The following table contains the calculated density, formation energy, volume per atom and density of states near the Fermi level for 11 crystals that contain indium. All values were obtained with PBE+D3(BJ) in CP2K.

| crystal | structure | density (g/cm³) | formation energy (eV/atom) | volume per atom (Å³) | DOS within 0.2 eV of the Fermi level (states/eV per atom) |
|---|---|---|---|---|---|
| NaIn | Fd-3m | 4.721 | -0.1891 | 24.23 | 0.227 |
| Ga2InAsN2 | I-4m2 | 5.974 | -0.0933 | 16.55 | 0.129 |
| GaInAsN | R3m | 5.895 | -0.0749 | 19.26 | 0.102 |
| GaInBiP | R3m | 6.124 | -0.0651 | 28.77 | 0.054 |
| Ga3InAs2N2 | Amm2 | 5.791 | -0.0508 | 17.99 | 0.177 |
| In2CuAg5 | Pm | 9.969 | -0.0114 | 17.33 | 0.318 |
| GaInAsN | Pmm2 | 5.952 | -0.0081 | 19.07 | 0.234 |
| In3Ag2Au | Amm2 | 10.287 | -0.0022 | 20.37 | 0.297 |
| In3Bi | Fm-3m | 8.105 | 0.0169 | 28.35 | 0.548 |
| In3Ag2 | P-3m1 | 8.104 | 0.0447 | 22.96 | 0.389 |
| InCu2Ag | Pm | 9.500 | 0.0486 | 15.28 | 0.325 |

With 10.287 g/cm³, In3Ag2Au showed the highest density of all entries. At the other end, the density of NaIn was 4.721 g/cm³. The formation energy tended to be higher where the density was higher, with some exceptions. Compared with Ga3InAs2N2, Ga2InAsN2 had a higher density (5.974 g/cm³ against 5.791 g/cm³) but a lower formation energy (-0.0933 eV/atom against -0.0508 eV/atom), contrary to the trend. The 4 crystals that contain silver had a mean density of 9.465 g/cm³, compared with 6.080 g/cm³ for the remainder.